Crystals that contain indium: minimum optical phonon frequency and density

Given below are minimum optical phonon frequency and density of 12 crystals that contain indium, as calculated with PBE+D3(BJ) using VASP.

| crystal | min. optical phonon at Γ (cm⁻¹) | density (g/cm³) |
|---|---|---|
| In2Se2S (P3m1) | −69.3 | 5.670 |
| TaInAs2Cl2 (Pm) | −58.7 | 5.579 |
| Ga3InTeSe3 (P3m1) | 16.8 | 5.296 |
| GaIn3Te2Se2 (P3m1) | 17.0 | 5.587 |
| InTe (P-6m2) | 17.1 | 5.720 |
| GaInSeS (P3m1) | 19.2 | 4.839 |
| GaIn3S4 (P3m1) | 23.3 | 4.490 |
| ScInTeSe2 (R3m) | 27.0 | 5.633 |
| In2SbAs (P3m1) | 31.1 | 5.573 |
| GaInAs2 (P-4m2) | 54.9 | 5.410 |
| InAs (NiAs type) | 76.4 | 6.817 |
| ScInO3 (P3m1) | 84.1 | 5.299 |

ScInO3 has the highest minimum optical phonon frequency in the table, at 84.1 cm⁻¹. In2Se2S has the lowest, at −69.3 cm⁻¹. No consistent trend links the minimum optical phonon frequency to the density across these crystals.

Negative frequencies in the table denote imaginary modes. They indicate that the structure is not stable in this form.